Crystals that contain mercury and their density and minimum direct gap

The table below holds 8 crystals that contain mercury. Its columns give the density and minimum direct gap. The values come from calculations with r2SCAN in VASP.

```
crystal,structure,density (g/cm³),minimum direct gap (eV)
Ga2HgTe4,I-4,6.167,1.088
Zn2CdHg3S6,P3m1,6.045,0.598
Mg3Hg2Se5,I-4m2,5.240,0.969
Na2HgS2,I4/mmm,4.005,2.157
CsYHgSe3,Cmcm,5.706,1.841
CdHgSeS,Pmm2,6.400,0.312
MgHg4Te4Se,I-4,6.932,0.152
Cu2HgSiTe3Se,Cm,6.376,0.241
```

The range of the density runs from 4.005 g/cm³ for Na2HgS2 to 6.932 g/cm³ for MgHg4Te4Se. The minimum direct gap and the density tend to move in opposite directions. A larger minimum direct gap mostly comes with a lower density. An exception appears with Ga2HgTe4 and Zn2CdHg3S6. Of the two, Ga2HgTe4 has the larger minimum direct gap: 1.088 eV versus 0.598 eV. Its density, however, is higher: 6.167 g/cm³ versus 6.045 g/cm³. Consider the 3 crystals that contain tellurium. Their density averages 6.492 g/cm³. For all other crystals, the average is 5.479 g/cm³.